### Calculated density, band gap and mean nearest-neighbour distance of crystals that contain sulfur

For 13 crystals that contain sulfur, the density, band gap and mean nearest-neighbour distance listed here were calculated with vdW-DF-C09, using SIESTA 5.4.2. Only the mean atomic mass was not calculated, since it follows directly from the formula.

| crystal | structure | density (g/cm³) | mean atomic mass (u) | band gap (eV) | mean nearest-neighbour distance (Å) |
|---|---|---|---|---|---|
| AlGaIn2S6 | P-6m2 | 4.07 | 51.9 | 0.18 | 2.447 |
| NiAsS | Immm | 5.65 | 55.2 | 0.00 | 2.294 |
| ZrS2 | CdI2 type | 3.96 | 51.8 | 0.55 | 2.558 |
| GeSnS2 | Pmn2_1 | 4.84 | 63.9 | 0.52 | 2.581 |
| GaS | R-3m | 3.92 | 50.9 | 1.48 | 2.362 |
| TaSeS | P6_3mc | 8.12 | 97.3 | 0.00 | 2.514 |
| Ca2Fe2S2OF2 | I4/mmm | 4.09 | 34.4 | 0.00 | 2.247 |
| SnPb4S5 | R-3m | 7.10 | 110.8 | 0.17 | 2.952 |
| Sn2SeS3 | P3m1 | 5.11 | 68.8 | 0.00 | 2.707 |
| ZrS2 | R-3m | 3.91 | 51.8 | 0.49 | 2.558 |
| Sn2TeS3 | P3m1 | 5.17 | 76.9 | 0.00 | 2.690 |
| GeS | R3m | 4.35 | 52.3 | 0.26 | 2.609 |
| PtSeS | P-3m1 | 8.95 | 102.0 | 0.00 | 2.480 |

Crystals with a higher density mostly have a smaller band gap. Against this tendency, SnPb4S5 has a higher density than Ca2Fe2S2OF2 (7.10 g/cm³ against 4.09 g/cm³) but a larger band gap (0.17 eV against 0.00 eV). Although GaS and ZrS2 (R-3m) are almost alike in density, at 3.92 g/cm³ and 3.91 g/cm³, their band gaps of 1.48 eV and 0.49 eV are clearly apart.